Cadmium interstitials and their calculated maximum shift of a host atom and gap between filled and empty levels

For 14 cadmium interstitials we calculated the maximum shift of a host atom and gap between filled and empty levels with PBE in VASP 6.6.1, and the table collects the results.

| crystal | crystal structure | defect | max. shift of a host atom (Å) | gap between filled and empty levels (eV) |
|---|---|---|---|---|
| CdS | zinc blende | Cd interstitial, cell of 33 atoms | 0.195 | 0.698 |
| ZnCdSe2 | R3m | Cd interstitial, cell of 29 atoms | 2.709 | 0.674 |
| Mg3CdTe4 | P-43m | Cd interstitial, cell of 33 atoms | 0.225 | 0.481 |
| CdSe | zinc blende | Cd interstitial, cell of 33 atoms | 0.208 | 0.480 |
| CdHgSeS | R3m | Cd interstitial, cell of 29 atoms | 3.051 | 0.369 |
| CdTe | zinc blende | Cd interstitial, cell of 33 atoms | 0.097 | 0.186 |
| HfCdO3 | R32 | Cd interstitial, cell of 31 atoms | 1.347 | 0.089 |
| Cd3SeS2 | P3m1 | Cd interstitial, cell of 37 atoms | 0.165 | 0.054 |
| Cd3TeSeS | P3m1 | Cd interstitial, cell of 37 atoms | 0.163 | 0.020 |
| Cd7Se2S5 | R3m | Cd interstitial, cell of 43 atoms | 0.419 | 0.000 |
| Zn3CdO4 | P-4m2 | Cd interstitial, cell of 33 atoms | 2.290 | 0.000 |
| Al2CdSe4 | spinel | Cd interstitial, cell of 29 atoms | 1.842 | 0.000 |
| CaCd2As2 | P-3m1 | Cd interstitial, cell of 31 atoms | 0.158 | 0.000 |
| CdO | zinc blende | Cd interstitial, cell of 33 atoms | 0.246 | 0.000 |

Knowing the maximum shift of a host atom of a crystal here doesn't let you guess its gap between filled and empty levels. There is no clear pattern between them. A quick split helps here: the 3 crystals that contain oxygen come to 0.030 eV in mean gap between filled and empty levels, the others to 0.269 eV.